The table lists the ionisation energy and band gap of 7 films with (001) faces. The values were calculated with rSCAN in GPAW. Structure relaxation was done earlier, with PBEsol.

```
crystal       crystal structure              film  ionisation energy (eV)  band gap (eV)
Al2O3(001)                 C2/m            10.9 Å                     7.0          3.449
ZnO(001)              rock salt             6.4 Å                     5.3          1.281
CsSrBr3(001)               Pnma             8.1 Å                     6.7          4.786
K2MnF4(001)              I4/mmm            19.7 Å                     2.3          1.684
Si(001)                 diamond  21.7 Å, H-capped                     5.0          0.993
Ge(001)                 diamond  21.3 Å, H-capped                     4.6          0.848
LiAlO2(001)            P4_12_12             9.4 Å                     6.7          4.487
```

Most crystals with a higher ionisation energy also show a larger band gap. Si(001) goes against this tendency when set beside K2MnF4(001). Its ionisation energy is higher (5.0 eV against 2.3 eV). Its band gap is smaller (0.993 eV against 1.684 eV). The mean ionisation energy is 6.3 eV for the 3 crystals that contain oxygen. It is 4.7 eV for the rest. Among these crystals, the ionisation energy is highest for Al2O3(001) and lowest for K2MnF4(001). The values are 7.0 eV and 2.3 eV.